# Crystals of space group I4/mmm: lattice parameter a and density of states near the Fermi level

We calculate the lattice parameter a and density of states near the Fermi level of 8 crystals of space group I4/mmm with PBEsol+D3(BJ), using GPAW, and collect the values in the table below.

```json
[
  {"crystal": "AlAu2", "a (Å)": 3.2834, "DOS within 0.2 eV of the Fermi level (states/eV per atom)": 0.23},
  {"crystal": "BaN2", "a (Å)": 4.0030, "DOS within 0.2 eV of the Fermi level (states/eV per atom)": 0.53},
  {"crystal": "CeCu2Si2", "a (Å)": 3.9833, "DOS within 0.2 eV of the Fermi level (states/eV per atom)": 1.09},
  {"crystal": "MgAu2", "a (Å)": 3.3433, "DOS within 0.2 eV of the Fermi level (states/eV per atom)": 0.30},
  {"crystal": "CsN2", "a (Å)": 4.4746, "DOS within 0.2 eV of the Fermi level (states/eV per atom)": 0.59},
  {"crystal": "RbN2", "a (Å)": 4.2065, "DOS within 0.2 eV of the Fermi level (states/eV per atom)": 0.60},
  {"crystal": "SrN2", "a (Å)": 3.7324, "DOS within 0.2 eV of the Fermi level (states/eV per atom)": 0.48},
  {"crystal": "GaAu2", "a (Å)": 3.3197, "DOS within 0.2 eV of the Fermi level (states/eV per atom)": 0.27}
]
```

The lattice parameter a ranges from 3.2834 Å for AlAu2 to 4.4746 Å for CsN2. On the whole, the lattice parameter a rises with the density of states near the Fermi level, with some exceptions. Compared with CsN2, CeCu2Si2 has a higher density of states near the Fermi level, 1.09 states/eV per atom against 0.59 states/eV per atom, but a lattice parameter a that is smaller, 3.9833 Å against 4.4746 Å. For the crystals that contain gold, 3 in number, the mean lattice parameter a is 3.3155 Å, while the remaining crystals average 4.0800 Å.